Calculated band gaps for crystals that contain indium

Calculated with r2SCAN in VASP 6.6.1, the band gaps of 7 crystals that contain indium are collected in the table below. All calculations use structures previously relaxed with PBEsol. The mean atomic mass is not a calculated result but follows from the formula.

\begin{tabular}{lrrr}
\hline
crystal & structure & mean atomic mass (u) & band gap (eV) \\
\hline
AlInO3 & C2/m & 38 & 3.2 \\
GaIn3P4 & Cm & 67 & 1.2 \\
GaInCu2O4 & P-3m1 & 47 & 0.8 \\
CaInAs & P3m1 & 77 & 0.4 \\
InSe & I4/mcm & 97 & 0.0 \\
In5Ag3Au2Sn2 & Cm & 127 & 0.0 \\
GaIn3As2N2 & Pmm2 & 74 & 0.0 \\
\hline
\end{tabular}

In most pairs, the crystal with the larger band gap has the lower mean atomic mass. GaIn3P4 and GaInCu2O4 run against this tendency: GaIn3P4 has the larger band gap (1.2 eV against 0.8 eV), yet its mean atomic mass is higher, 67 u against 47 u.